For this report, the volume per atom and density of states near the Fermi level of 7 crystals of three elements were calculated with AM05 using SIESTA, and the results are collected in the following table. The mean atomic mass is included for comparison, and it is obtained from the chemical formula rather than from the calculations.

```
crystal           volume per atom (Å³)  DOS within 0.2 eV of the Fermi level (states/eV per atom)  mean atomic mass (u)
GaCo3N (Pm-3m)                  10.133                                                       0.78                 52.11
VMnP2 (Pmn2_1)                  11.979                                                       0.75                 41.96
TiNb3N2 (Imm2)                  13.066                                                       0.75                 59.10
LaRu2P2 (I4/mmm)                17.040                                                       0.48                 80.60
Zn3GaN (Pm-3m)                  13.937                                                       0.43                 55.97
In2Ag2Bi (Cm)                   22.702                                                       0.40                130.87
Ge5SnPb4 (I-4)                  31.857                                                       0.13                131.07
```

Of all the crystals in the table, GaCo3N has the highest density of states near the Fermi level at 0.78 states/eV per atom, while Ge5SnPb4 has the lowest density of states near the Fermi level at 0.13 states/eV per atom. The density of states near the Fermi level and the volume per atom appear to be inversely linked, since a higher density of states near the Fermi level generally comes with a smaller volume per atom in this set. Not all crystals fit this pattern, as the case of LaRu2P2 and Zn3GaN shows: the density of states near the Fermi level of LaRu2P2 is higher (0.48 states/eV per atom against 0.43 states/eV per atom), while its volume per atom is larger (17.040 Å³ against 13.937 Å³).